Using the unnamed code with PBE, we calculated the shortest interatomic distances of 13 crystals that contain barium. The table summarizes the values. Unlike the other columns, the mean atomic mass comes from the formula alone, not from the calculations.

```
crystal                    mean atomic mass (u)  shortest distance (Å)
BaTiO3 (P4mm)                             46.64                  1.811
BaTiO3 (Amm2)                             46.64                  1.845
BaTiO3 (R3m)                              46.64                  1.868
BaTiHO2 (P4/mmm)                          43.64                  1.993
BaTiO3 (cubic perovskite)                 46.64                  2.010
BaSnO3 (cubic perovskite)                 60.81                  2.088
BaP3 (C2/m)                               57.56                  2.201
BaAg2GeS4 (I-42m)                         69.24                  2.245
BaF2 (fluorite)                           58.44                  2.705
BaO (rock salt)                           76.66                  2.787
BaS (zinc blende)                         84.70                  3.046
BaS (rock salt)                           84.70                  3.214
BaTe (rock salt)                         132.47                  3.532
```

The shortest interatomic distance and the mean atomic mass mostly move in the same direction. A crystal with a larger shortest interatomic distance usually also has a higher mean atomic mass. Comparing BaTiHO2 with BaTiO3 (P4mm) shows an exception. The shortest interatomic distance of BaTiHO2 is larger (1.993 Å against 1.811 Å), while its mean atomic mass is lower (43.64 u against 46.64 u).